For 9 crystals of space group P-3m1 I computed the effective electron mass and band gap using AM05 as implemented in VASP. The values are collected below. Before these calculations I relaxed the structures with PBE. The mean atomic mass is not a result of the calculations. It follows directly from the formula.

| crystal | electron mass (mₑ) | mean atomic mass (u) | band gap (eV) |
|---|---|---|---|
| Ba2MgF6 | 0.5 | 46 | 5.23 |
| Ba2MgBr6 | 0.4 | 86 | 2.69 |
| BaSr2Sn3O9 | 0.2 | 54 | 0.79 |
| Ba2MgCl6 | 0.5 | 57 | 3.71 |
| Ba2SrSn3O9 | 0.1 | 57 | 0.59 |
| LuYAl2O6 | 0.4 | 41 | 3.45 |
| Sr3ZrSn2O9 | 0.3 | 49 | 2.79 |
| Zr2HfO6 | 0.9 | 51 | 3.33 |
| ZrGe3Sn2O9 | 0.5 | 46 | 2.02 |

I see the effective electron mass and the band gap rising together in most cases: a crystal with a larger effective electron mass usually has a larger band gap. Compare ZrGe3Sn2O9 with LuYAl2O6: the first has the larger effective electron mass (0.5 mₑ against 0.4 mₑ) and still the smaller band gap (2.02 eV against 3.45 eV). Zr2HfO6 and Ba2MgF6 likewise break the pattern. Of the two, Zr2HfO6 has the larger effective electron mass, 0.9 mₑ against 0.5 mₑ for Ba2MgF6. Even so, the band gap I obtained for Zr2HfO6, 3.33 eV, is smaller than the 5.23 eV of Ba2MgF6. The band gap drops steadily along Ba2MgF6 5.23 eV, Ba2MgCl6 3.71 eV, Ba2MgBr6 2.69 eV.